**Point defects in crystals that contain nitrogen: gap between filled and empty levels and maximum atomic spin moment**

Let's look at 8 point defects in crystals that contain nitrogen. We use GPAW with r2SCAN to calculate their gap between filled and empty levels and maximum atomic spin moment, and the table sums them up.

```
crystal,crystal structure,defect,gap between filled and empty levels (eV),max. spin moment of an atom (μB)
YSc2In3N6,Cm,"Sc vacancy (site 1 of 2), cell of 23 atoms",0.00,0.20
Zr3Si3N8,R3,"N interstitial, cell of 29 atoms",0.00,0.05
GeSnN2,Ima2,"Al-doped, cell of 32 atoms",0.19,0.16
SiGe5N8,Pm,20% Sb,0.17,0.19
YScInN3,Imm2,"Sc vacancy, cell of 29 atoms",0.00,0.14
ScAlInN3,P3m1,"Zn-doped, cell of 24 atoms",0.00,0.08
Ta2Nb3VN6,P3m1,16.7% O,0.00,0.83
ZrSi4GeN8,I-4,"N vacancy (next to 2 Si), cell of 27 atoms",0.61,0.14
```

If we scan the maximum atomic spin moment column, Ta2Nb3VN6 with 16.7% O comes out on top and the N interstitial in Zr3Si3N8 ends up at the bottom. We find no clear link between maximum atomic spin moment and gap between filled and empty levels across this table.